# Band gap, density and lattice parameter a in crystals with the rock-salt structure, computed values

For 8 crystals with the rock-salt structure, band gap, density and lattice parameter a were computed using r2SCAN in the unnamed code, and the results are collected below.

```
crystal  band gap (eV)  density (g/cm³)  a (Å)
TiC               0.00             4.90  4.328
YSi               0.00             3.91  5.834
YSe               0.00             5.83  5.760
TiN               0.00             5.42  4.233
LaAs              0.08             5.96  6.201
PbSe              0.67             8.06  6.178
PbS               0.69             7.45  5.974
PbTe              1.09             7.97  6.535
```

No steady trend in band gap appears down the group in PbS 0.69 eV, PbSe 0.67 eV, PbTe 1.09 eV. A larger band gap tends to come with a higher density in this set. PbS and PbSe go against this: PbS has the larger band gap (0.69 eV against 0.67 eV), yet its density is lower, 7.45 g/cm³ against 8.06 g/cm³. Mean band gap: 0.82 eV for the 3 crystals that contain lead, 0.02 eV for all others.